How crystals of three elements compare in density of states near the Fermi level and elastic constant C44

What follows are the calculated density of states near the Fermi level and elastic constant C44 of 8 crystals of three elements. The method was PBEsol, and the program was VASP.

```
crystal                    DOS within 0.2 eV of the Fermi level (states/eV per atom)  C44 (GPa)
Ni2RuSi6 (P-3m1)                                                                0.26         53
GaInBi2 (P-4m2)                                                                 0.12         21
SrTaO3 (cubic perovskite)                                                       0.22         54
ZrTiSi (P4/nmm)                                                                 0.85         88
AgWO3 (cubic perovskite)                                                        0.22         24
TiWN (I4_1md)                                                                   0.56        114
Cr3GaO (Pm-3m)                                                                  0.96         87
LaOs2Si2 (I4/mmm)                                                               0.51         87
```

The elastic constant C44 spans a range from 21 GPa for GaInBi2 to 114 GPa for TiWN. Crystals with a higher density of states near the Fermi level tend to have a higher elastic constant C44 as well. Cr3GaO and TiWN break the pattern. The density of states near the Fermi level of Cr3GaO, 0.96 states/eV per atom, is higher than the 0.56 states/eV per atom of TiWN. Even so, its elastic constant C44 is lower: 87 GPa against 114 GPa.